**Crystals of space group I-42d: computed densities**

Below you find the densities for 8 crystals of space group I-42d. The numbers are calculated values. We used PET-OMat-S in UPET. Mean atomic mass comes straight from the chemical formula, not from the calculations.

\begin{tabular}{lrr}
\hline
crystal & mean atomic mass (u) & density (g/cm³) \\
\hline
In2AsN & 79.6 & 6.07 \\
CdSnSb2 & 118.7 & 5.43 \\
CdSnAs2 & 95.2 & 5.34 \\
CdSnP2 & 73.3 & 4.64 \\
ZnSiAs2 & 60.8 & 4.54 \\
CdGeP2 & 61.7 & 4.44 \\
MgCdSe2 & 73.7 & 4.31 \\
SnS2 & 60.9 & 3.27 \\
\hline
\end{tabular}

Compare the mean atomic mass with the density. On the whole, a higher mean atomic mass comes with a higher density. Compare MgCdSe2 with ZnSiAs2. The mean atomic mass is 73.7 u for MgCdSe2 and 60.8 u for ZnSiAs2. By the tendency, you would expect the opposite of what we find: the density of MgCdSe2 is lower, 4.31 g/cm³ against 4.54 g/cm³. Heavier atoms do not always mean a denser crystal. In MgCdSe2, the volume per atom is 28.36 Å³, compared with 22.25 Å³ in ZnSiAs2. That larger volume is why MgCdSe2 ends up less dense than ZnSiAs2, despite its heavier atoms.